The minimum direct gap, effective electron mass, electronic permittivity and Young's modulus given here for 11 crystals of space group Fm-3m were obtained by calculation, using PBEsol as implemented in VASP.

<table>
<tr><th>crystal</th><th>minimum direct gap (eV)</th><th>electron mass (mₑ)</th><th>electronic relative permittivity</th><th>Young's modulus (GPa)</th></tr>
<tr><td>Sr6HfO8</td><td>3.656</td><td>0.5</td><td>3.7</td><td>147</td></tr>
<tr><td>RbKCd2F6</td><td>2.978</td><td>0.4</td><td>2.4</td><td>62</td></tr>
<tr><td>K2TaAsO6</td><td>1.993</td><td>0.4</td><td>5.0</td><td>337</td></tr>
<tr><td>Sr2ZrTiO6</td><td>2.411</td><td>0.6</td><td>5.3</td><td>252</td></tr>
<tr><td>RbLiTa2O6</td><td>2.127</td><td>0.4</td><td>5.6</td><td>306</td></tr>
<tr><td>Sr6SnO8</td><td>2.510</td><td>0.4</td><td>3.7</td><td>136</td></tr>
<tr><td>NbAlPb2O6</td><td>2.607</td><td>0.6</td><td>6.9</td><td>245</td></tr>
<tr><td>Cs2NaYBr6</td><td>4.167</td><td>1.2</td><td>3.2</td><td>24</td></tr>
<tr><td>NaPF6</td><td>7.232</td><td>0.7</td><td>1.7</td><td>24</td></tr>
<tr><td>Cs2PdCl6</td><td>1.421</td><td>0.9</td><td>3.5</td><td>17</td></tr>
<tr><td>SrMgTi2O6</td><td>1.909</td><td>0.6</td><td>6.4</td><td>269</td></tr>
</table>

The Young's modulus ranges from 17 GPa for Cs2PdCl6 to 337 GPa for K2TaAsO6. Looking at the electronic permittivity and the Young's modulus side by side, the two tend to rise together. Compare NbAlPb2O6 with K2TaAsO6. Although NbAlPb2O6 has the higher electronic permittivity (6.9, against 5.0 for K2TaAsO6), its Young's modulus of 245 GPa is lower than the 337 GPa of K2TaAsO6. For the 7 crystals in the table that contain oxygen, the Young's modulus averages 242 GPa, while the remaining crystals average 32 GPa.